This memo reports change in volume per atom, substitution energy and maximum gap near the Fermi level for 10 gallium-doped crystals. All values come from PBEsol calculations in VASP.

| crystal | crystal structure | defect | change in volume (%) | substitution energy (eV) | max. gap near the Fermi level (eV) |
|---|---|---|---|---|---|
| HfSnS4 | Imma | Ga-doped, cell of 24 atoms | -2.442 | 0.552 | 0.322 |
| YSc2InN4 | Pmmm | Ga-doped, cell of 32 atoms | -1.556 | -0.435 | 0.588 |
| Ti2MnNiO6 | R3 | Ga-doped, cell of 40 atoms | -0.774 | 3.838 | 0.501 |
| Hg6Si2O7 | C2/m | Ga-doped, cell of 30 atoms | -0.089 | 4.744 | 1.184 |
| AlInP2 | P-4m2 | Ga-doped, cell of 32 atoms | -0.028 | 0.400 | 1.500 |
| Mg3CdO4 | P-4m2 | Ga-doped, cell of 32 atoms | 0.374 | 1.795 | 1.450 |
| LaCrO3 | R-3c | Ga-doped, cell of 40 atoms | 0.454 | 0.536 | 1.296 |
| Si3Ge3N8 | Cc | Ga-doped, cell of 28 atoms | 0.839 | 0.956 | 3.204 |
| Al2SiO5 | Pnnm | Ga-doped, cell of 32 atoms | 1.117 | 3.054 | 4.603 |
| SrSiO3 | cubic perovskite | Ga-doped, cell of 40 atoms | 2.674 | 3.168 | 2.938 |

The maximum gap near the Fermi level and the change in volume per atom mostly increase together across the table. Compare Ga-doped AlInP2 and Ga-doped LaCrO3. The maximum gap near the Fermi level of Ga-doped AlInP2 is larger, 1.500 eV against 1.296 eV, yet its change in volume per atom of -0.028 % is smaller than the 0.454 % of Ga-doped LaCrO3. The 4 crystals that contain silicon have a mean change in volume per atom of 1.135 %, the others -0.662 %. Each defect is neutral, and its energy counts atoms as exchanged with the pure elements.